Calculated elastic constant C13 and elastic constant C12 of crystals of four elements

The elastic constant C13 and elastic constant C12 of 9 crystals of four elements were calculated with PBEsol in the unnamed code and are tabulated below.

\begin{tabular}{lrrr}
\hline
crystal & structure & C13 (GPa) & C12 (GPa) \\
\hline
TaWMoN3 & R3 & 237.2 & 199.6 \\
MgTiCo6C2 & P4/mmm & 138.9 & 131.4 \\
Mg3ZnC4N8 & R-3m & 66.5 & 51.6 \\
MgCu2GeTe4 & I-42m & 42.8 & 44.8 \\
Zn2AlCuTe4 & I-42m & 43.3 & 42.8 \\
Mg2AlAuTe4 & I-42m & 38.2 & 39.6 \\
AlIn2Sb2P & P3m1 & 29.6 & 35.4 \\
K2TiSb2S6 & P-3 & 15.7 & 27.0 \\
GaCuSiSe4 & I-4 & 37.5 & 23.4 \\
\hline
\end{tabular}

In most cases the elastic constant C13 is higher where the elastic constant C12 is higher. MgCu2GeTe4 departs from this: its elastic constant C12 is higher than that of Zn2AlCuTe4 (44.8 GPa against 42.8 GPa), yet its elastic constant C13 is lower (42.8 GPa against 43.3 GPa). Of the crystals listed, TaWMoN3 has the highest elastic constant C12 (199.6 GPa) and GaCuSiSe4 the lowest elastic constant C12 (23.4 GPa).